For 10 crystals of space group Imm2 that contain oxygen, the volume per atom and band gap were calculated with r2SCAN in VASP and are given in the table.

<table>
<tr><th>crystal</th><th>volume per atom (Å³)</th><th>band gap (eV)</th></tr>
<tr><td>TiWSi2O8</td><td>9.3</td><td>0.0</td></tr>
<tr><td>HfAl2Cu2SnO8</td><td>11.0</td><td>0.0</td></tr>
<tr><td>HfGa2Cu2SnO8</td><td>11.6</td><td>0.0</td></tr>
<tr><td>HfIn2Cu2SnO8</td><td>12.8</td><td>0.0</td></tr>
<tr><td>CrW2MoO12</td><td>13.9</td><td>0.3</td></tr>
<tr><td>ZrSnPb2O6</td><td>14.3</td><td>3.2</td></tr>
<tr><td>ZrHfPb2O6</td><td>14.4</td><td>3.1</td></tr>
<tr><td>TiNbO4</td><td>18.2</td><td>0.0</td></tr>
<tr><td>KNO2</td><td>18.3</td><td>2.9</td></tr>
<tr><td>SiGeO4</td><td>18.8</td><td>4.9</td></tr>
</table>

As a tendency, the band gap increases with the volume per atom. Compared with CrW2MoO12, TiNbO4 goes against the tendency. Its volume per atom is larger (18.2 Å³ against 13.9 Å³), but its band gap is smaller (0.0 eV against 0.3 eV). KNO2 and ZrSnPb2O6 also depart from the tendency. Although KNO2 has the larger volume per atom of the two (18.3 Å³ against 14.3 Å³), its band gap of 2.9 eV is smaller than the 3.2 eV found for ZrSnPb2O6. The volume per atom grows steadily along HfAl2Cu2SnO8 11.0 Å³, HfGa2Cu2SnO8 11.6 Å³, HfIn2Cu2SnO8 12.8 Å³, where one element moves down its group. Although TiNbO4 and KNO2 are close in volume per atom (18.2 Å³ against 18.3 Å³), their band gaps are 0.0 eV and 2.9 eV. The largest volume per atom in the table belongs to SiGeO4, at 18.8 Å³, and the smallest to TiWSi2O8, at 9.3 Å³.